## Computed values of electron affinity, ionisation energy and minimum direct gap for films that contain selenium

The table below lists the electron affinity, ionisation energy and minimum direct gap of 13 films that contain selenium, as I calculated them with HSE06 in VASP 6.6.1. Before the calculations, the crystal structures had been relaxed with r2SCAN.

```json
[
  {"crystal": "PbSe(001)", "crystal structure": "rock salt", "film": "9.4 Å", "electron affinity (eV)": 3.549, "ionisation energy (eV)": 4.85, "minimum direct gap (eV)": 1.299},
  {"crystal": "Cu2SiSe3(010)", "crystal structure": "Cc", "film": "11.6 Å", "electron affinity (eV)": 4.722, "ionisation energy (eV)": 5.86, "minimum direct gap (eV)": 1.623},
  {"crystal": "Sn3Te2Se(010)", "crystal structure": "C2/m", "film": "13.1 Å", "electron affinity (eV)": 3.802, "ionisation energy (eV)": 4.70, "minimum direct gap (eV)": 0.905},
  {"crystal": "ZnHgSe2(11-20)", "crystal structure": "R3m", "film": "8.3 Å", "electron affinity (eV)": 4.193, "ionisation energy (eV)": 6.12, "minimum direct gap (eV)": 1.929},
  {"crystal": "GeSn4Te4Se(11-20)", "crystal structure": "R3m", "film": "8.7 Å", "electron affinity (eV)": 3.860, "ionisation energy (eV)": 4.92, "minimum direct gap (eV)": 1.238},
  {"crystal": "ZnHgTeSe(11-20)", "crystal structure": "R3m", "film": "6.4 Å", "electron affinity (eV)": 3.824, "ionisation energy (eV)": 5.77, "minimum direct gap (eV)": 1.942},
  {"crystal": "Zn5Te4Se(010)", "crystal structure": "Cm", "film": "8.5 Å", "electron affinity (eV)": 3.081, "ionisation energy (eV)": 5.84, "minimum direct gap (eV)": 2.755},
  {"crystal": "GaCuSe2(110)", "crystal structure": "I-42d", "film": "5.9 Å", "electron affinity (eV)": 4.469, "ionisation energy (eV)": 6.05, "minimum direct gap (eV)": 1.903},
  {"crystal": "ZnHgSeS(11-20)", "crystal structure": "R3m", "film": "8.1 Å", "electron affinity (eV)": 4.133, "ionisation energy (eV)": 6.22, "minimum direct gap (eV)": 2.092},
  {"crystal": "PbSe2(100)", "crystal structure": "I4/mcm", "film": "9.6 Å", "electron affinity (eV)": 4.625, "ionisation energy (eV)": 4.93, "minimum direct gap (eV)": 0.761},
  {"crystal": "HgSe(110)", "crystal structure": "zinc blende", "film": "4.3 Å", "electron affinity (eV)": 3.965, "ionisation energy (eV)": 5.85, "minimum direct gap (eV)": 1.881},
  {"crystal": "CdSe(10-10)", "crystal structure": "wurtzite", "film": "7.6 Å", "electron affinity (eV)": 4.051, "ionisation energy (eV)": 6.26, "minimum direct gap (eV)": 2.212},
  {"crystal": "Cd3Se2S(001)", "crystal structure": "Immm", "film": "11.8 Å", "electron affinity (eV)": 4.944, "ionisation energy (eV)": 5.49, "minimum direct gap (eV)": 0.551}
]
```

Crystals with a larger minimum direct gap mostly have a higher ionisation energy as well. One deviation concerns Zn5Te4Se(010) and ZnHgSe2(11-20): with 2.755 eV against 1.929 eV, Zn5Te4Se(010) has the larger minimum direct gap, yet its ionisation energy, 5.84 eV, is lower than the 6.12 eV of ZnHgSe2(11-20). The ionisation energy of CdSe(10-10), 6.26 eV, is the highest in the table, and that of Sn3Te2Se(010), 4.70 eV, is the lowest.